The table below lists the Debye temperature, elastic constant C11 and elastic constant C12 of 11 crystals that contain phosphorus, all calculated with GFN1-xTB in tblite 0.8.0.

```
crystal,structure,elastic Debye temperature (K),C11 (GPa),C12 (GPa)
B4SbP3,P-43m,738,267,89.8
AlB5As2P4,P3m1,675,248,59.4
AlB3AsP3,P3m1,666,237,56.1
Al3AsP2,P3m1,419,123,46.5
Al2GaAsP2,I-4m2,385,122,30.0
Ga3AsP2,P3m1,341,118,42.1
Al2AsP,P2_13,401,117,41.5
Al2InP3,P3m1,368,114,48.9
GaIn2P3,P3m1,297,111,49.0
Ga7As5P2,R3m,304,108,38.6
Al4SbAsP2,P-42m,312,88,49.5
```

Of all entries, B4SbP3 shows the highest Debye temperature and GaIn2P3 the lowest. On the whole, the Debye temperature is higher where the elastic constant C11 is higher, although the trend is not strict. An example of an exception is provided by GaIn2P3 and Al4SbAsP2. The elastic constant C11 is higher for GaIn2P3 (111 GPa) than for Al4SbAsP2 (88 GPa), but the Debye temperature is lower for GaIn2P3, at 297 K against 312 K.